Computed longitudinal speed of sound, transverse speed of sound and mean nearest-neighbour distance for crystals of three elements

Below are 12 crystals of three elements with their longitudinal speed of sound, transverse speed of sound and mean nearest-neighbour distance. All values were calculated with PET-MAD-S 1.6 using UPET.

| crystal | structure | longitudinal speed of sound (km/s) | transverse speed of sound (km/s) | mean nearest-neighbour distance (Å) |
|---|---|---|---|---|
| TaSbO5 | Cmcm | 6.897 | 3.55 | 1.8888 |
| HfWO4 | P2_1 | 5.415 | 2.84 | 2.0338 |
| KBeN | Cmce | 7.009 | 4.38 | 2.0440 |
| VMoN2 | Pnnm | 8.452 | 5.01 | 2.1053 |
| TaNbC2 | Fd-3m | 6.048 | 3.43 | 2.2298 |
| Zr2CN | Pmmn | 7.898 | 4.80 | 2.3039 |
| YGaN2 | P4/mmm | 7.398 | 4.40 | 2.3173 |
| SrCaH4 | Pmc2_1 | 5.578 | 3.43 | 2.3498 |
| Nb2BP | P6_3/mmc | 7.430 | 4.45 | 2.3560 |
| Li3Os4Si3 | C2/m | 4.887 | 2.67 | 2.4181 |
| Al2GaSb3 | I-4m2 | 4.318 | 2.41 | 2.6702 |
| CsRbH2 | R-3m | 2.788 | 1.78 | 3.0455 |

There is a general tendency here: the longitudinal speed of sound is mostly higher where the transverse speed of sound is higher. The mean transverse speed of sound is 4.65 km/s across the 4 crystals that contain nitrogen, compared with 3.07 km/s across the others.